Here we collect 12 crystals of space group Cm. For each one the table gives the band gap, effective electron mass and electronic permittivity, calculated with r2SCAN+D3(BJ) using the unnamed code. Before running these calculations, we relaxed all structures with r2SCAN.

| crystal | band gap (eV) | electron mass (mₑ) | electronic relative permittivity |
|---|---|---|---|
| Mg2Cd2Te3S | 1.66 | 0.178 | 5.835 |
| La4C4S3O | 2.28 | 2.309 | 5.326 |
| Mg2Cd2TeS3 | 1.46 | 0.215 | 5.017 |
| ScInO3 | 3.07 | 0.349 | 4.285 |
| YScO3 | 4.37 | 2.521 | 4.046 |
| NbIn2SbO8 | 2.57 | 0.382 | 3.995 |
| NbGa2SbO8 | 3.27 | 0.447 | 3.994 |
| LuY2ScO6 | 4.50 | 1.648 | 3.937 |
| Mg2Zn3CdO6 | 1.62 | 0.250 | 3.878 |
| ScAl2InO6 | 4.01 | 0.381 | 3.709 |
| YAl2InO6 | 3.37 | 0.349 | 3.698 |
| NbAl2SbO8 | 3.76 | 0.635 | 3.663 |

Among these crystals, YScO3 has the largest effective electron mass (2.521 mₑ) and Mg2Cd2Te3S the smallest (0.178 mₑ). On the whole, a larger effective electron mass goes with a larger band gap in this table. Expect some exceptions. Not every pair follows this. For La4C4S3O the effective electron mass is 2.309 mₑ and the band gap is 2.28 eV. For ScAl2InO6 they are 0.381 mₑ and 4.01 eV. So the larger effective electron mass here comes with the smaller band gap. We see the same kind of exception with NbIn2SbO8 and YAl2InO6. With 0.382 mₑ, NbIn2SbO8 has a larger effective electron mass than YAl2InO6 at 0.349 mₑ, but NbIn2SbO8 has a band gap of 2.57 eV, which is smaller than the 3.37 eV found for YAl2InO6. The effective electron mass of NbIn2SbO8 (0.382 mₑ) is very close to that of ScAl2InO6 (0.381 mₑ). Their band gap, 2.57 eV and 4.01 eV, is clearly different. The mean effective electron mass is 1.506 mₑ for the 3 crystals that contain yttrium and 0.572 mₑ for all others.